This page collects 12 crystals of space group P-4m2 that contain nitrogen together with their volume per atom and density, which we calculated with PBE+D3(BJ) using CP2K.

```
crystal,volume per atom (Å³),density (g/cm³)
Ga2SbN,19.200,6.0
B2PN,8.603,3.2
B2AsN,9.453,4.9
GaInN2,13.701,6.4
GaAl3N4,10.721,4.0
InAlN2,12.944,5.4
In2PN,20.501,5.6
In2SbN,24.258,6.3
In2AsN,21.652,6.1
AlPN2,10.848,3.3
AlBN2,7.997,3.4
Ga2PN,15.570,4.9
```

- On the whole, the density follows the volume per atom: where the volume per atom is larger, the density tends to be higher too.
- In2PN and GaInN2 break the pattern: In2PN has the larger volume per atom of the two (20.501 Å³ versus 13.701 Å³), and still its density (5.6 g/cm³) is lower than that of GaInN2 (6.4 g/cm³).
- To get the density, we divide the mean atomic mass by the volume per atom. If the mass is given in u and the volume in Å³, a factor of 1.6605 converts the result to g/cm³.
- The series In2PN 20.501 Å³, In2AsN 21.652 Å³, In2SbN 24.258 Å³ replaces one element by the next heavier one in its group, and the volume per atom increases each time.